ABINIT 10.8.3 calculations with PBEsol provided the band gap, lattice parameter a and density of the 6 crystals of space group Pm-3m that contain chlorine in the table. The mean atomic mass given in the table derives from the formula alone.

| crystal | mean atomic mass (u) | band gap (eV) | a (Å) | density (g/cm³) |
|---|---|---|---|---|
| Ca3NCl3 | 34 | 1.380 | 5.3213 | 2.65 |
| Li4ICl3 | 33 | 5.259 | 5.3468 | 2.84 |
| Ca3PCl3 | 37 | 1.655 | 5.6192 | 2.41 |
| Ca3AsCl3 | 43 | 1.668 | 5.6865 | 2.72 |
| Li4I3Cl | 55 | 4.095 | 5.7527 | 3.87 |
| Ca3BiCl3 | 62 | 1.653 | 5.9354 | 3.46 |

Ca3BiCl3 has the largest lattice parameter a in the table, 5.9354 Å. The smallest value, 5.3213 Å, belongs to Ca3NCl3. In general, the lattice parameter a is larger where the mean atomic mass is higher. Ca3NCl3 and Li4ICl3 are one exception. Ca3NCl3 has the higher mean atomic mass of the two, 34 u compared with 33 u, while its lattice parameter a, 5.3213 Å, is smaller than that of Li4ICl3, 5.3468 Å. In the series Ca3NCl3 5.3213 Å, Ca3PCl3 5.6192 Å, Ca3AsCl3 5.6865 Å, in which one element is replaced by the next member of its group, the lattice parameter a rises at each step.